### Data set of point defects in crystals that contain gallium with maximum gap near the Fermi level and distance to the site's neighbours

Listed below are the maximum gap near the Fermi level and distance to the site's neighbours of 13 point defects in crystals that contain gallium, as calculated with PBE in VASP.

| crystal | crystal structure | defect | max. gap near the Fermi level (eV) | mean distance to neighbours (Å) |
|---|---|---|---|---|
| Ga2CdO4 | spinel | Si-doped, cell of 28 atoms | 1.426 | 1.85 |
| Ga2CdSe4 | I-4 | Al-doped, cell of 35 atoms | 1.267 | 2.46 |
| AlGaO3 | Cm | 8.33% N | 1.855 | 1.92 |
| Ga6AsP5 | R3 | Si-doped, cell of 24 atoms | 0.844 | 2.30 |
| AlGaIn2O6 | P-6m2 | P-doped, cell of 30 atoms | 0.491 | 2.28 |
| ScAl2GaN4 | Pm | 6.25% O, +1.6% biaxial strain in the (001) plane | 2.507 | 2.05 |
| La2AlGaO6 | R-3 | Sr-doped, cell of 30 atoms | 4.409 | 2.55 |
| GaInP2 | R3m | 25% Zn | 0.661 | 2.41 |
| Zn3Ga2O6 | R3m | 16.7% N | 0.339 | 2.09 |
| GaAlN2 | P3m1 | Mn-doped, cell of 32 atoms | 1.155 | 1.98 |
| GaInO3 | R32 | 25% Ge | 0.929 | 2.00 |
| ScGa2InO6 | R3 | 12.5% Sn | 2.222 | 2.15 |
| GaAl3N4 | P3m1 | 25% Si | 2.045 | 1.87 |

No clear connection between distance to the site's neighbours and maximum gap near the Fermi level can be seen in these data. Averaged over the 6 crystals that contain aluminium, the maximum gap near the Fermi level is 2.077 eV, against 1.098 eV for the rest.